# Crystals of space group P4/mmm: calculated linear thermal expansion coefficient at 300 K and Poisson's ratio

For 7 crystals of space group P4/mmm we calculated the linear thermal expansion coefficient at 300 K and Poisson's ratio with PBEsol, using VASP, and the results are collected in the table below.

```
crystal   linear thermal expansion at 300 K (×10⁻⁶/K)  Poisson's ratio
LaSn2Pb                                            17           0.2920
YScSb2                                             11           0.2656
SrCa2SbN                                           13           0.1747
La2TeS                                             13           0.3067
TiTaC2                                              5           0.2016
Co2RuSi3                                           12           0.3525
ScZrRu2                                             7           0.3046
```

The highest Poisson's ratio in the table belongs to Co2RuSi3, at 0.3525, while SrCa2SbN has the lowest, at 0.1747. No consistent trend links the linear thermal expansion coefficient at 300 K to the Poisson's ratio in these data.